## Crystals that contain strontium and their computed formation energy and maximum zone-centre phonon frequency without LO shift

The formation energy and maximum zone-centre phonon frequency without LO shift shown in the table for 15 crystals that contain strontium are not measured but computed, using SevenNet-0 as implemented in SevenNet.

\begin{tabular}{lrrr}
\hline
crystal & structure & formation energy (eV/atom) & max. phonon at Γ, no LO shift (cm⁻¹) \\
\hline
SrVBi2 & I4/mmm & -0.242 & 175 \\
Sr2Mn2ZnAs3 & I4mm & -0.408 & 261 \\
SrZrRu2O6 & Fm-3m & -1.442 & 710 \\
SrSn2PbO6 & P4/mmm & -1.808 & 696 \\
SrSn2PbO6 & I-42m & -1.842 & 714 \\
Sr3Ru2SnO9 & P4/mmm & -1.913 & 721 \\
Sr2RuSnO6 & I4/m & -1.981 & 707 \\
Sr2NbBiO6 & P4/mmm & -2.266 & 699 \\
SrCaTa2O6 & P4/mmm & -2.836 & 657 \\
SrZr2PbO6 & I-42m & -2.859 & 766 \\
Sr2TiNbO6 & P4/mmm & -2.987 & 582 \\
Ba2SrTi3O9 & Pmm2 & -3.152 & 717 \\
BaSrZr2O6 & Amm2 & -3.247 & 737 \\
SrLiLaHf3O9 & P3m1 & -3.294 & 848 \\
Sr3ZrHf2O9 & P-3m1 & -3.341 & 817 \\
\hline
\end{tabular}

Of all the crystals in the table, SrLiLaHf3O9 has the highest maximum zone-centre phonon frequency without LO shift, at 848 cm⁻¹, whereas SrVBi2 has the lowest maximum zone-centre phonon frequency without LO shift, at 175 cm⁻¹. Crystals with a higher formation energy tend to have a lower maximum zone-centre phonon frequency without LO shift, although this is a tendency rather than a strict rule. Compare SrSn2PbO6 (I-42m) with Sr2TiNbO6: SrSn2PbO6 (I-42m) has the higher formation energy, -1.842 eV/atom against -2.987 eV/atom, while its maximum zone-centre phonon frequency without LO shift of 714 cm⁻¹ is higher than the 582 cm⁻¹ of Sr2TiNbO6. A further exception is SrZrRu2O6: its formation energy of -1.442 eV/atom is higher than the -2.836 eV/atom of SrCaTa2O6, yet its maximum zone-centre phonon frequency without LO shift, 710 cm⁻¹, is higher than that of SrCaTa2O6, 657 cm⁻¹.